# Distance to the site's neighbours and change in volume per atom for a set of point defects in crystals that contain nitrogen

The distance to the site's neighbours and change in volume per atom in the following table are calculated values. They were obtained with PBE in ABINIT for 16 point defects in crystals that contain nitrogen.

\begin{tabular}{lrrrr}
\hline
crystal & crystal structure & defect & mean distance to neighbours (Å) & change in volume (\%) \\
\hline
Ga2PN & P3m1 & 25\% Si & 1.7504 & -1.43 \\
Sc2GaN3 & C2/m & Hf-doped, cell of 24 atoms & 2.2136 & 0.33 \\
HfN & rock salt & 12.5\% Zr & 2.2995 & 0.42 \\
AlGa5P2N4 & Cm & 25\% C & 2.0391 & 0.48 \\
TaWN2 & Pmc2\_1 & 25\% C & 2.2205 & 0.65 \\
Ta3Cr3W2N4 & P4mm & 25\% C & 2.1953 & 0.77 \\
ScAlGaN3 & P3m1 & Zr-doped, cell of 24 atoms & 2.2246 & 0.93 \\
ZrHfN2 & P-6m2 & 16.7\% C & 2.2746 & 1.33 \\
InAlN2 & P3m1 & Hg-doped, cell of 36 atoms & 2.3469 & 2.59 \\
AlIn2N3 & P-3m1 & 25\% Sn & 2.3434 & 2.77 \\
Sn3N4 & Fd-3m & 12.5\% O & 2.2583 & 3.11 \\
Ga3AlN4 & Pm & 25\% C & 2.0181 & 3.48 \\
ZrN & rock salt & 25\% B & 2.3303 & 4.41 \\
AlGa2N3 & P3m1 & As-doped, cell of 36 atoms & 2.3130 & 4.66 \\
ZrTiVN3 & P-3m1 & 16.7\% S & 2.6554 & 8.54 \\
Sc2AlN3 & P-3m1 & 16.7\% Si & 2.7842 & 11.34 \\
\hline
\end{tabular}

- In most cases, the crystals whose distance to the site's neighbours is larger are also those whose change in volume per atom is larger.
- HfN with 12.5% Zr and Ga3AlN4 with 25% C go against this tendency. The distance to the site's neighbours is 2.2995 Å for HfN with 12.5% Zr and 2.0181 Å for Ga3AlN4 with 25% C, so it is larger for HfN with 12.5% Zr, but the change in volume per atom of HfN with 12.5% Zr is smaller: 0.42 % compared with 3.48 %.
- The largest distance to the site's neighbours in the table belongs to Sc2AlN3 with 16.7% Si and the smallest distance to the site's neighbours to Ga2PN with 25% Si.
- On average, the distance to the site's neighbours is 2.0931 Å for the 6 crystals that contain gallium. For the remaining crystals it is 2.3708 Å.